**A computational survey of volume per atom and Debye temperature in crystals that contain hafnium**

This table lists 10 crystals that contain hafnium together with their volume per atom and Debye temperature, each computed with SevenNet-l3i5+D3(BJ) as implemented in SevenNet 0.13.0.

```
crystal        structure  volume per atom (Å³)  elastic Debye temperature (K)
HfRhBi      half-Heusler                21.494                          201.8
Hf3TiSe8              P1                21.466                          224.4
HfSiO4                P2                15.258                          224.5
HfTiSe4               Pc                21.018                          241.2
SrHf2PbO6          Fm-3m                14.064                          443.6
RbHf2AlSO5          Pmmm                16.267                          446.7
ZrHfO4              Cmmm                12.855                          503.0
Hf2GeSnO8           Immm                11.777                          506.7
Y4Hf3TiO14          R-3m                12.720                          523.2
HfSiSn2O8           Cmm2                11.232                          576.4
```

On the whole, the data show an inverse tendency, with a smaller volume per atom mostly found alongside a higher Debye temperature. HfTiSe4 and HfSiO4 run counter to this tendency. The Debye temperature of HfTiSe4 (241.2 K) exceeds that of HfSiO4 (224.5 K), whereas the volume per atom of HfTiSe4 (21.018 Å³) is larger than that of HfSiO4 (15.258 Å³). HfRhBi shows the largest volume per atom of the set (21.494 Å³). At the other end lies HfSiSn2O8, with 11.232 Å³. Calculations of this sort leave open whether every crystal here can be made, and some remain purely theoretical.